Scandium-doped crystals that contain sulfur: change in volume per atom and density of states near the Fermi level

For 7 scandium-doped crystals that contain sulfur, the change in volume per atom and density of states near the Fermi level were obtained from PBE+D3(BJ) calculations carried out with VASP 6.6.1, and the results are collected in the following table.

```
crystal   crystal structure                      defect  change in volume (%)  DOS within 0.4 eV of the Fermi level (states/eV per atom)
ZrNbTeS3               P3m1  Sc-doped, cell of 24 atoms                   0.1                                                      0.653
NbWMo2S8               P3m1  Sc-doped, cell of 36 atoms                   1.7                                                      0.320
TaWS4                 P-3m1  Sc-doped, cell of 36 atoms                   0.9                                                      0.289
NbMoS4                P-6m2  Sc-doped, cell of 24 atoms                   1.7                                                      0.273
TaWSe2S2               P3m1  Sc-doped, cell of 24 atoms                   1.4                                                      0.271
HfW3S8                P-6m2  Sc-doped, cell of 36 atoms                   1.7                                                      0.219
TiMoS4                P-6m2  Sc-doped, cell of 24 atoms                   0.7                                                      0.173
```

A mean change in volume per atom of 1.4 % is found for the 4 entries that contain tungsten, against 0.8 % for the rest of the table. Knowing the density of states near the Fermi level of a crystal in the table gives little indication of its change in volume per atom.